Calculations with PBE in VASP give the mean nearest-neighbour distance and band gap of the 10 crystals that contain oxygen shown in the table. The mean atomic mass is not a calculated result but follows from the chemical formula.

| crystal | mean nearest-neighbour distance (Å) | band gap (eV) | mean atomic mass (u) |
|---|---|---|---|
| ZrTi3O8 (Cmmm) | 1.98 | 1.92 | 30 |
| HfTiSi2O8 (P2) | 1.83 | 2.53 | 34 |
| TiInO3 (R3c) | 2.03 | 0.00 | 42 |
| Sr5Sb2PO12 (P-1) | 2.03 | 0.00 | 45 |
| PdO2 (rutile) | 1.99 | 0.00 | 46 |
| Y2HfO5 (Cmcm) | 2.12 | 4.30 | 55 |
| ScBiO3 (R3m) | 2.07 | 2.84 | 60 |
| TiNbPb2O6 (Pmm2) | 2.11 | 0.00 | 65 |
| Ba2Sc3Au3O8 (R32) | 2.10 | 0.38 | 71 |
| LuNbPb2O6 (P4/mmm) | 2.20 | 0.62 | 78 |

Of the crystals listed, LuNbPb2O6 has the largest mean nearest-neighbour distance (2.20 Å) and HfTiSi2O8 the smallest mean nearest-neighbour distance (1.83 Å). Crystals with a larger mean nearest-neighbour distance generally have a higher mean atomic mass. The tendency does not hold for Y2HfO5 and Ba2Sc3Au3O8: the mean nearest-neighbour distance of Y2HfO5 is larger (2.12 Å against 2.10 Å), while its mean atomic mass is lower (55 u against 71 u).